### Results for crystals that contain copper: elastic constant C12, minimum optical phonon frequency and elastic constant C44

The table below lists the elastic constant C12, minimum optical phonon frequency and elastic constant C44 of 12 crystals that contain copper, which I calculated with SevenNet-l3i5 in SevenNet. The mean atomic mass follows from the formula alone and is not a result of the calculations.

| crystal | structure | mean atomic mass (u) | C12 (GPa) | min. optical phonon at Γ (cm⁻¹) | C44 (GPa) |
|---|---|---|---|---|---|
| CuAg2Mo2 | I4mm | 94 | 152.4 | 78 | 85.69 |
| AlCuRh2 | P4/mmm | 74 | 85.9 | 113 | 113.44 |
| NbCo3Cu3Ru | P-4m2 | 70 | 186.8 | 61 | 53.85 |
| NbMnCo3Cu3 | P-4m2 | 64 | 148.4 | 60 | 50.05 |
| CoCu3 | Fm-3m | 62 | 156.7 | 168 | 92.98 |
| CoCu | P-3m1 | 61 | 183.2 | 72 | 48.69 |
| CoNi2Cu2 | R3m | 61 | 165.0 | 70 | 54.27 |
| AlNiCu2 | Heusler | 53 | 158.6 | 169 | 99.76 |
| Al2TlCuO4 | P-6m2 | 48 | 96.0 | 28 | 19.96 |
| Sc3CuO | Pm-3m | 43 | 56.0 | 58 | 37.77 |
| Al2CuAgO4 | P-6m2 | 36 | 84.8 | 54 | 17.40 |
| MgCu2SiO4 | P-3m1 | 30 | 127.2 | 60 | 24.57 |

In this set, the elastic constant C44 is highest for AlCuRh2 and lowest for Al2CuAgO4. In general, the minimum optical phonon frequency is higher where the elastic constant C44 is higher, though not in every case. The tendency does not hold for NbCo3Cu3Ru and CoCu. The elastic constant C44 of NbCo3Cu3Ru is higher (53.85 GPa, against 48.69 GPa for CoCu). Its minimum optical phonon frequency is lower (61 cm⁻¹, against 72 cm⁻¹). Separating the 4 crystals that contain oxygen from the rest gives mean elastic constants C44 of 24.93 GPa and 74.84 GPa, respectively.